Calculated net spin moments per atom for crystals that contain oxygen

For 9 crystals that contain oxygen, net spin moments per atom were calculated with LDA+U in GPAW and are given in the table. Relaxation of the structures had been done with PBEsol, ahead of the calculations listed here. The mean atomic mass was not calculated but followed from the formula.

```json
[
  {"crystal": "Cr3Fe2O8 (R3m)", "mean atomic mass (u)": 30, "net moment per atom (μB)": 0.615},
  {"crystal": "MnO (rock salt)", "mean atomic mass (u)": 35, "net moment per atom (μB)": 2.500},
  {"crystal": "CoO (rock salt)", "mean atomic mass (u)": 37, "net moment per atom (μB)": 1.499},
  {"crystal": "Zr2TiWO8 (Pm)", "mean atomic mass (u)": 45, "net moment per atom (μB)": 0.000},
  {"crystal": "BaMnO3 (P6_3mc)", "mean atomic mass (u)": 48, "net moment per atom (μB)": 0.600},
  {"crystal": "TaCrO4 (I4_1md)", "mean atomic mass (u)": 49, "net moment per atom (μB)": 0.500},
  {"crystal": "Ba2NbFeO6 (P4/mmm)", "mean atomic mass (u)": 52, "net moment per atom (μB)": 0.492},
  {"crystal": "AlGaOs4O8 (F-43m)", "mean atomic mass (u)": 70, "net moment per atom (μB)": 0.148},
  {"crystal": "TaFeSe2O2 (P2/m)", "mean atomic mass (u)": 71, "net moment per atom (μB)": 0.000}
]
```

On the whole, a higher mean atomic mass went with a smaller net spin moment per atom in this table. Ba2NbFeO6 and Zr2TiWO8 did not fit the tendency. Ba2NbFeO6 had the higher mean atomic mass, 52 u against 45 u, and still the larger net spin moment per atom, 0.492 μB against 0.000 μB.

These results say nothing about whether each crystal can be made. Some of them exist only on paper.